The table lists the elastic constant C33 and Young's modulus of 11 crystals of space group P6_3/mmc that contain boron, calculated with MACE-MPA-0 in MACE.

| crystal | C33 (GPa) | Young's modulus (GPa) |
|---|---|---|
| Ti2InB | 215.0 | 146 |
| Sr3BAsO3 | 96.2 | 97 |
| Ca3BAsO3 | 115.0 | 97 |
| Zr2InB | 181.6 | 116 |
| CrB2 | 682.1 | 528 |
| Cr2AlB | 341.5 | 280 |
| TaB2 | 753.2 | 575 |
| Nb2BAs | 318.8 | 272 |
| WB2 | 587.6 | 474 |
| VB2 | 615.9 | 485 |
| Ti2AlB | 201.0 | 134 |

In most pairs of crystals, the one with the higher Young's modulus also has the higher elastic constant C33.